We calculated lattice parameter b, formation energy and volume per atom for 14 crystals of space group C222 that contain germanium. All values come from r2SCAN calculations carried out in the unnamed plane-wave code.

```
crystal	b (Å)	formation energy (eV/atom)	volume per atom (Å³)
Zr3TiSi4Ge4	8.973	-0.4874	16.8
ZrTiSi3Ge	8.824	-0.4669	15.8
ZrSi4GeO12	9.380	-2.8381	15.7
Ti2NbVGe8	8.741	-0.2996	15.6
ZrTi3Si4Ge4	8.752	-0.4449	15.5
Ta2NbSi2Ge4	8.506	-0.3038	15.5
Si4GeSnO12	9.203	-2.5079	15.3
Ge3Sn9O16	12.073	-1.5428	15.2
ZrTi2VSi6Ge2	8.651	-0.4209	14.7
Cr2MoGe6	8.138	0.1588	14.1
TiVSi3Ge	8.483	-0.3985	13.7
Zr3GeO8	10.400	-3.1632	13.3
Ge2CO6	8.482	-1.3486	13.0
ZrHfGe2O8	10.133	-2.6555	12.3
```

There is a general tendency for a larger lattice parameter b to go with a lower formation energy. The tendency does not hold for Ti2NbVGe8 and Ge2CO6. Although the lattice parameter b of Ti2NbVGe8 is larger (8.741 Å compared with 8.482 Å), its formation energy of -0.2996 eV/atom is higher than the -1.3486 eV/atom of Ge2CO6. Among the 6 crystals that contain oxygen, the lattice parameter b averages 9.945 Å. For the remaining crystals, the average is 8.633 Å. Of all the entries, Ge3Sn9O16 reaches the largest lattice parameter b and Cr2MoGe6 the smallest, with 12.073 Å and 8.138 Å respectively.